Crystals that contain tantalum: effective hole mass and band gap

For 7 crystals that contain tantalum, effective hole mass and band gap were calculated with LDA in ABINIT 10.8.3 and are tabulated below. The mean atomic mass requires no calculation beyond the formula. Band gaps calculated with LDA usually fall below measured ones.

| crystal | hole mass (mₑ) | mean atomic mass (u) | band gap (eV) |
|---|---|---|---|
| TaRuP (half-Heusler) | 0.61 | 104.33 | 0.4 |
| TaRuAs (half-Heusler) | 0.61 | 118.98 | 0.5 |
| TaRuBi (half-Heusler) | 0.64 | 163.67 | 0.6 |
| NaLiTaVO6 (R3) | 2.78 | 35.78 | 2.2 |
| NaLiTa2O6 (Cmmm) | 1.67 | 48.78 | 2.4 |
| Ta2PbO6 (P-31m) | 0.66 | 73.90 | 2.5 |
| Li2TaNbO6 (R3) | 2.57 | 38.37 | 3.5 |

Effective hole mass and mean atomic mass tend to move in opposite directions across the table. The trend does not hold for TaRuBi and TaRuP: with a larger effective hole mass (0.64 mₑ against 0.61 mₑ), TaRuBi has a higher mean atomic mass (163.67 u against 104.33 u). The 3 crystals that contain lithium have a mean effective hole mass of 2.34 mₑ, against 0.63 mₑ for the rest.